Computed density and band gap across crystals that contain oxygen

Using CP2K with PBE, we calculated the density and band gap of 10 crystals that contain oxygen. The results are tabulated here.

| crystal | structure | density (g/cm³) | band gap (eV) |
|---|---|---|---|
| Zr2HfTiO8 | Cmmm | 5.998 | 2.4 |
| IrWO5 | Amm2 | 8.226 | 0.0 |
| Ti3SnO8 | R-3 | 5.261 | 1.5 |
| Ba3In2O6 | I4/mmm | 6.143 | 0.9 |
| Li4YNbO6 | C2 | 4.017 | 3.4 |
| Hg2O | Pn-3m | 9.311 | 0.0 |
| Sr2CrAuO4 | P4/mmm | 6.710 | 0.0 |
| VO2 | rutile | 4.586 | 0.0 |
| BaSrTiPbO6 | F-43m | 6.609 | 1.2 |
| VPbO3 | cubic perovskite | 8.509 | 0.0 |

A higher density mostly goes with a smaller band gap, though not in every case. An exception is BaSrTiPbO6, whose density of 6.609 g/cm³ exceeds that of VO2 (4.586 g/cm³), yet whose band gap (1.2 eV) is larger than that of VO2 (0.0 eV). On average, band gap is 1.7 eV for the 3 crystals that contain titanium and 0.6 eV for the rest.